Calculated maximum shift of a host atom, defect formation energy and outward shift of the neighbours of iron vacancies

Listed below are 14 iron vacancies together with their maximum shift of a host atom, defect formation energy and outward shift of the neighbours, as calculated with SevenNet-l3i5 in SevenNet.

| crystal | crystal structure | defect | max. shift of a host atom (Å) | defect formation energy (eV) | mean outward shift of neighbours (Å) |
|---|---|---|---|---|---|
| Fe7Co | Im-3m | Fe vacancy (next to 2 Co and 6 Fe), cell of 31 atoms | 0.05 | 1.49 | -0.020 |
| FePd3 | Cu3Au type | Fe vacancy, cell of 31 atoms | 0.02 | 1.58 | 0.019 |
| AlFe3 | Cu3Au type | Fe vacancy, cell of 31 atoms | 0.07 | 1.71 | -0.006 |
| Fe3Co2 | I4/mmm | Fe vacancy (next to 4 Co and 4 Fe), cell of 24 atoms | 0.08 | 2.27 | -0.082 |
| FeCoSi4 | R-3m | Fe vacancy, cell of 23 atoms | 0.05 | 1.37 | -0.047 |
| Fe3Mo3N | Fd-3m | Fe vacancy (12-fold site), cell of 27 atoms | 0.08 | 1.77 | -0.016 |
| NaFe4Sb12 | Im-3 | Fe vacancy, cell of 33 atoms | 0.18 | 0.80 | 0.059 |
| Fe | I4/mmm | Fe vacancy, −1% biaxial strain in the (001) plane, cell of 31 atoms | 0.05 | 1.28 | -0.042 |
| KFeSe2 | C2/c | Fe vacancy, cell of 31 atoms | 0.67 | 1.30 | -0.153 |
| HfFe2 | cubic Laves | Fe vacancy, cell of 23 atoms | 0.03 | 2.09 | -0.030 |
| FeTe2 | Pnnm | Fe vacancy, cell of 23 atoms | 0.07 | 0.25 | 0.059 |
| FePd | P4/mmm | Fe vacancy, +1.2% biaxial strain in the (001) plane, cell of 31 atoms | 0.05 | 1.08 | -0.046 |
| TaFeSb | half-Heusler | Fe vacancy, cell of 23 atoms | 0.07 | 1.92 | -0.029 |
| SrFe2As2 | I4/mmm | Fe vacancy, cell of 24 atoms | 0.12 | 0.21 | -0.095 |

The defect formation energy spans a range from 0.21 eV for the Fe vacancy in SrFe2As2 to 2.27 eV for the Fe vacancy in Fe3Co2. In this table, the defect formation energy and the maximum shift of a host atom show no clear relation to each other. It is instructive to look at the Fe vacancy in Fe and the Fe vacancy in KFeSe2. Their defect formation energy hardly differs (1.28 eV, 1.30 eV), but the maximum shift of a host atom of the Fe vacancy in Fe is 0.05 Å and that of the Fe vacancy in KFeSe2 is 0.67 Å.